## Crystals of space group P3m1 and their calculated density of states near the Fermi level, volume per atom and density

The following table holds calculated values. It gives the density of states near the Fermi level, volume per atom and density for 13 crystals of space group P3m1. The calculations used PBE in VASP. The formula of each crystal gives its mean atomic mass. No calculation is involved in that value.

```
crystal       DOS within 0.2 eV of the Fermi level (states/eV per atom)  volume per atom (Å³)  density (g/cm³)  mean atomic mass (u)
Ga2InBi3                                                            0.1                35.773              6.8                146.87
YbMnReSb2                                                           0.5                23.072              9.5                131.54
Pd2Pt2Te2SeS                                                        0.5                20.197             10.0                121.15
GePbAsN                                                             0.3                19.806              7.7                 92.19
In2BAs2N                                                            0.1                19.621              5.7                 67.38
VInAsN                                                              0.5                18.621              5.7                 63.67
AlGa2InAs2N2                                                        0.2                18.402              5.2                 57.39
TiAl2Co                                                             0.8                14.684              4.5                 40.19
Al3CoRh                                                             0.7                14.677              5.5                 48.56
HfNb3Mo2C3                                                          0.5                13.881              9.1                 76.13
Ru2Mo2P3C                                                           0.7                13.288              7.8                 62.37
Al3CoNiCu                                                           0.4                12.324              5.9                 43.69
HfTaNbC3                                                            0.3                11.637             11.6                 81.40
```

- The density ranges from 4.5 g/cm³ for TiAl2Co to 11.6 g/cm³ for HfTaNbC3.
- In most cases, the crystal with the higher density also has the higher mean atomic mass.
- HfTaNbC3 and Ga2InBi3 go against this tendency. The density of HfTaNbC3 is higher, at 11.6 g/cm³ against 6.8 g/cm³. Yet its mean atomic mass is lower, at 81.40 u against 146.87 u.
- The lower density of Ga2InBi3 comes from the room its atoms take up. Its volume per atom is 35.773 Å³, against 11.637 Å³ for HfTaNbC3. This holds although Ga2InBi3 has the heavier atoms. Density is the ratio of mean atomic mass to volume per atom.
- Consider the 4 crystals that contain aluminium. Their density has a mean of 5.3 g/cm³. The other crystals have a mean density of 8.2 g/cm³.